Comparing minimum direct gap and ionisation energy in films that contain phosphorus

The table below lists the minimum direct gap and ionisation energy of 10 films that contain phosphorus. All values were calculated with PBE+D3(BJ) in VASP. The atomic positions and cell shapes come from an earlier relaxation with PBE.

| crystal | crystal structure | film | minimum direct gap (eV) | ionisation energy (eV) |
|---|---|---|---|---|
| Na3P(0001) | P6_3/mmc | 4.4 Å | 0.4 | 2.602 |
| Al2InP2N(010) | – | 12 Å, N at the surface | 0.5 | 4.808 |
| AlInSbP(11-20) | P3m1 | 8.5 Å | 1.3 | 4.866 |
| GaP(10-10) | wurtzite | 16.8 Å | 1.5 | 5.213 |
| Al5As2P3(11-20) | R3m | 5.9 Å | 0.4 | 5.451 |
| AlGa2P3(010) | Imm2 | 17.5 Å | 1.8 | 5.478 |
| Al2AsP(11-20) | P3m1 | 5.9 Å | 1.4 | 5.554 |
| Al3Ga2As3P2(100) | Imm2 | 4.0 Å | 1.9 | 5.607 |
| Al2InP3(100) | Cmc2_1 | 17.9 Å | 2.1 | 5.619 |
| Al4AsP3(11-20) | R3m | 3.9 Å | 2.3 | 5.933 |

As a rule, crystals with a larger minimum direct gap also have a higher ionisation energy, though the rule does not hold in every case. AlInSbP(11-20) does not follow this pattern. Its minimum direct gap of 1.3 eV is larger than the 0.4 eV of Al5As2P3(11-20), yet its ionisation energy, 4.866 eV, is lower than that of Al5As2P3(11-20) (5.451 eV).